### Calculated maximum atomic spin moment, density of states near the Fermi level, work function and mean nearest-neighbour distance of films with (010) faces that contain cobalt

Below are the maximum atomic spin moment, density of states near the Fermi level, work function and mean nearest-neighbour distance of 11 films with (010) faces that contain cobalt, as calculated using PBEsol in VASP 6.6.1.

| crystal | crystal structure | film | max. spin moment of an atom (μB) | DOS within 0.2 eV of the Fermi level (states/eV per atom) | work function (eV) | mean nearest-neighbour distance (Å) |
|---|---|---|---|---|---|---|
| CoNiRu(010) | Pmm2 | 12.5 Å | 1.619 | 1.4 | 4.873 | 2.4311 |
| FeCoNi(010) | Imm2 | 3.5 Å | 2.794 | 1.5 | 4.748 | 2.3814 |
| Co3PdPt2O6(010) | C2/m | 4.2 Å | 1.529 | 0.9 | 4.660 | 1.8601 |
| FeCoB(010) | Ima2 | 5.0 Å | 2.560 | 0.9 | 3.968 | 1.9885 |
| CoNiB(010) | Ima2 | 9.8 Å | 1.300 | 1.0 | 4.402 | 2.0149 |
| MnCoP(010) | Pnma | 6.8 Å | 3.169 | 0.7 | 4.638 | 2.2193 |
| CoNiCu(010) | Imm2 | 3.5 Å | 1.789 | 1.3 | 4.924 | 2.3825 |
| AlCo2Ir(010) | Immm | 6.1 Å | 1.760 | 1.1 | 4.982 | 2.4253 |
| Fe3Co(010) | Cmmm | 7.9 Å | 2.685 | 1.0 | 4.986 | 2.3874 |
| FeCo(010) | – | 12 Å, Fe at the surface | 2.779 | 1.0 | 5.020 | 2.3898 |
| Co3B2C(010) | – | 11 Å, C at the surface | 0.138 | 0.6 | 4.501 | 1.9239 |

Crystals whose density of states near the Fermi level is higher mostly show a larger mean nearest-neighbour distance as well. Compare FeCoNi(010) with AlCo2Ir(010): density of states near the Fermi level 1.5 states/eV per atom against 1.1 states/eV per atom, mean nearest-neighbour distance 2.3814 Å against 2.4253 Å. Here the higher density of states near the Fermi level comes with a smaller mean nearest-neighbour distance, contrary to the tendency. FeCoNi(010) shows the highest density of states near the Fermi level in the table, at 1.5 states/eV per atom, whilst Co3B2C(010) shows the lowest, at 0.6 states/eV per atom. The 4 crystals that contain nickel have a mean density of states near the Fermi level of 1.3 states/eV per atom, against 0.9 states/eV per atom for the remainder.